**Calculated formation energy and density for crystals of space group Pmm2 that contain oxygen**

The table lists the formation energy and density of 6 crystals of space group Pmm2 that contain oxygen, calculated with PBE+D3(BJ) in CP2K 2026.2. The mean atomic mass is not a result of the calculations. It follows directly from the formula.

\begin{tabular}{lrrr}
\hline
crystal & formation energy (eV/atom) & density (g/cm³) & mean atomic mass (u) \\
\hline
CaO3 & -1.002 & 3.3 & 22 \\
CaSn2PbO6 & -1.730 & 6.9 & 58 \\
Ca12SiGe3O4 & -1.599 & 3.1 & 40 \\
SrSn2PbO6 & -1.776 & 7.4 & 63 \\
Ca12Si3GeO4 & -1.549 & 2.8 & 35 \\
BaSn2PbO6 & -1.784 & 7.8 & 68 \\
\hline
\end{tabular}

Looking at the density column, the highest value belongs to BaSn2PbO6 (7.8 g/cm³) and the lowest to Ca12Si3GeO4 (2.8 g/cm³). A higher density mostly goes with a higher mean atomic mass in this table. Compare CaO3 with Ca12SiGe3O4. The density of CaO3 is higher (3.3 g/cm³ against 3.1 g/cm³), while its mean atomic mass is lower (22 u against 40 u). Why is Ca12SiGe3O4 the less dense crystal when its atoms are heavier than those of CaO3? The volume per atom decides it. It is 20.89 Å³ for Ca12SiGe3O4 and 10.99 Å³ for CaO3, and since density is mean atomic mass over volume per atom, the larger volume wins.